The table lists the density and lattice parameter a of 8 crystals of space group P2_13 that contain palladium, calculated with PBE in VASP 6.6.1.

| crystal | density (g/cm³) | a (Å) |
|---|---|---|
| PdSbTe | 8.082 | 6.6373 |
| PdSnSe | 7.781 | 6.3791 |
| PdSbS | 7.024 | 6.2665 |
| PdSeS | 6.319 | 6.1141 |
| HgPd | 13.571 | 5.3164 |
| PdGe | 9.189 | 5.0584 |
| AlPd | 7.510 | 4.9047 |
| PdSi | 7.684 | 4.8807 |

Of the crystals listed, PdSbTe has the largest lattice parameter a (6.6373 Å) and PdSi the smallest lattice parameter a (4.8807 Å). The density varies without clear dependence on the lattice parameter a in this table.